## Surface energy and band gap for a set of films with (110) faces: calculated values

The following table contains 11 films with (110) faces. For each, the surface energy and band gap were computed with PBEsol in GPAW 26.7.0.

```
crystal          crystal structure    film  surface energy (J/m²)  band gap (eV)
CsSrCl3(110)                  Cmcm  12.4 Å                    0.3            4.7
CuI(110)               zinc blende  10.6 Å                    0.2            1.6
NaAgO(110)                  I4/mmm  13.2 Å                    0.3            1.5
SiTe2(110)                   I-42d   6.7 Å                    0.5            1.0
TlCuSe2(110)                 I-42d   6.2 Å                    0.4            0.3
GaCuTe2(110)                 I-42d   6.4 Å                    0.4            0.2
Fe2NiSi(110)                 F-43m   7.9 Å                    2.2            0.0
NbAs(110)                   I4_1md   8.5 Å                    2.2            0.0
LiInCuAu(110)                F-43m   8.8 Å                    0.9            0.0
NiRu2Si2Ge(110)             P4/mmm   4.2 Å                    1.5            0.0
MnPtAs(110)           half-Heusler   6.3 Å                    1.3            0.0
```

As a rule, the crystals whose surface energy is higher are those whose band gap is smaller. The tendency is not without exceptions. The tendency does not hold for SiTe2(110) and GaCuTe2(110): with 0.5 J/m² the surface energy of SiTe2(110) is higher than the 0.4 J/m² of GaCuTe2(110), while the band gap of SiTe2(110), 1.0 eV, is larger than that of GaCuTe2(110), 0.2 eV.